Elemental crystals: Poisson's ratio and density

Below, 11 elemental crystals with their Poisson's ratio and density, each value calculated at the r2SCAN+D4 level in VASP.

| crystal | structure | Poisson's ratio | density (g/cm³) |
|---|---|---|---|
| Ba | bcc | 0.2096 | 3.53 |
| As | Pm-3m | 0.2762 | 6.37 |
| Al | fcc | 0.2844 | 2.86 |
| Ca | fcc | 0.2859 | 1.55 |
| Sb | Pm-3m | 0.3161 | 6.98 |
| Mg | fcc | 0.3197 | 1.79 |
| Sb | bcc | 0.3246 | 7.67 |
| K | bcc | 0.3278 | 0.86 |
| Bi | Pm-3m | 0.3287 | 10.19 |
| K | fcc | 0.3507 | 0.86 |
| Si | Pm-3m | 0.3643 | 2.93 |

The Poisson's ratio of Si is the highest in the set (0.3643), and that of Ba is the lowest (0.2096). Poisson's ratio and density show no clear relation in this table.